Below are band gaps for 7 crystals of space group Cm. These are calculated values, obtained with PBE+D3 in CP2K. The geometries used here come from a prior r2SCAN relaxation. Mean atomic mass comes from the chemical formula, not from the calculations.

| crystal | mean atomic mass (u) | band gap (eV) |
|---|---|---|
| AlGa2InSb3As | 90.2 | 0.000 |
| AlGa2InSb4 | 96.0 | 0.150 |
| AlGa2InAs4 | 72.6 | 0.453 |
| GaIn3P4 | 67.3 | 0.641 |
| AlB3P2N2 | 18.7 | 0.929 |
| InAlN2 | 42.5 | 1.258 |
| MgZnAl4O8 | 23.3 | 3.442 |

A larger band gap tends to go with a lower mean atomic mass. This is a tendency, not a strict rule. An exception: AlGa2InSb4 has a larger band gap than AlGa2InSb3As (0.150 eV against 0.000 eV), yet its mean atomic mass of 96.0 u is higher than the 90.2 u of AlGa2InSb3As.